# Calculated outward shift of the neighbours and defect formation energy of point defects in crystals that contain tellurium

The table below lists the outward shift of the neighbours and defect formation energy of 8 point defects in crystals that contain tellurium, as calculated with PBEsol in Quantum ESPRESSO.

```json
[
  {"crystal": "Ge2Sb2Te5", "crystal structure": "Cm", "defect": "Sb-on-Ge antisite (site 2 of 2), cell of 36 atoms", "mean outward shift of neighbours (Å)": 0.078, "defect formation energy (eV)": 0.0},
  {"crystal": "Pb5TeSe4", "crystal structure": "R-3m", "defect": "Se-on-Pb antisite (site 1 of 3), cell of 30 atoms", "mean outward shift of neighbours (Å)": -0.059, "defect formation energy (eV)": 2.0},
  {"crystal": "MgCdTe2", "crystal structure": "R3m", "defect": "Cd-on-Te antisite (next to 1 Cd and 3 Mg), −2% biaxial strain in the (0001) plane, cell of 28 atoms", "mean outward shift of neighbours (Å)": -0.040, "defect formation energy (eV)": 3.7},
  {"crystal": "Nb5Te4", "crystal structure": "I4/m", "defect": "Te vacancy, cell of 26 atoms", "mean outward shift of neighbours (Å)": -0.037, "defect formation energy (eV)": 3.2},
  {"crystal": "Hg6Te3Se2S", "crystal structure": "P3m1", "defect": "Se vacancy (site 1 of 2), cell of 35 atoms", "mean outward shift of neighbours (Å)": 0.012, "defect formation energy (eV)": 1.6},
  {"crystal": "SnPbTeSe", "crystal structure": "R3m", "defect": "Pb-on-Sn antisite, cell of 28 atoms", "mean outward shift of neighbours (Å)": 0.056, "defect formation energy (eV)": -0.2},
  {"crystal": "Na4Ag4Te2SeS", "crystal structure": "I4mm", "defect": "Na vacancy (next to 4 Ag, 1 Se and 4 Te), cell of 23 atoms", "mean outward shift of neighbours (Å)": -0.009, "defect formation energy (eV)": 1.8},
  {"crystal": "Pb5TeS4", "crystal structure": "I4/m", "defect": "Te-on-S antisite, cell of 30 atoms", "mean outward shift of neighbours (Å)": 0.151, "defect formation energy (eV)": 0.5}
]
```

- For most pairs of crystals in the table, the one with the larger outward shift of the neighbours has the lower defect formation energy.
- The Te-on-S antisite in Pb5TeS4 and the Pb-on-Sn antisite in SnPbTeSe illustrate that the relation is not strict: the Te-on-S antisite in Pb5TeS4 has the larger outward shift of the neighbours of the two (0.151 Å against 0.056 Å), yet the higher defect formation energy (0.5 eV against −0.2 eV).
- Among the crystals listed, the Te-on-S antisite in Pb5TeS4 has the largest outward shift of the neighbours, at 0.151 Å, and the Se-on-Pb antisite in Pb5TeSe4 the smallest, at −0.059 Å.

The defects are neutral, and their energies refer to atoms exchanged with the pure elements.